This entry collects defect formation energy and maximum shift of a host atom of 8 copper interstitials. We calculated everything with PBE, using GPAW 26.7.0.

| crystal | crystal structure | defect | defect formation energy (eV) | max. shift of a host atom (Å) |
|---|---|---|---|---|
| PbS | rock salt | Cu interstitial, cell of 33 atoms | 1.2 | 0.309 |
| Y2SeO2 | P-3m1 | Cu interstitial, cell of 31 atoms | 3.0 | 0.225 |
| InCuSeS | R3m | Cu interstitial, cell of 29 atoms | 1.3 | 0.167 |
| AlGa2As3 | I-4m2 | Cu interstitial, +1% biaxial strain in the (001) plane, cell of 31 atoms | 1.7 | 0.099 |
| Al4As3P | Amm2 | Cu interstitial, cell of 33 atoms | 1.8 | 0.084 |
| SiGe | I-4m2 | Cu interstitial, cell of 31 atoms | 1.6 | 0.081 |
| SiGe2 | I-4m2 | Cu interstitial, cell of 31 atoms | 1.5 | 0.038 |
| SiGe3 | P3m1 | Cu interstitial, cell of 37 atoms | 1.4 | 0.032 |

The Cu interstitial in PbS comes out with the largest maximum shift of a host atom, 0.309 Å. The smallest maximum shift of a host atom belongs to the Cu interstitial in SiGe3, at 0.032 Å. There is no obvious pattern linking defect formation energy to maximum shift of a host atom among these crystals.

For the record: neutral defects only, and the energies assume atoms are exchanged with the pure elements.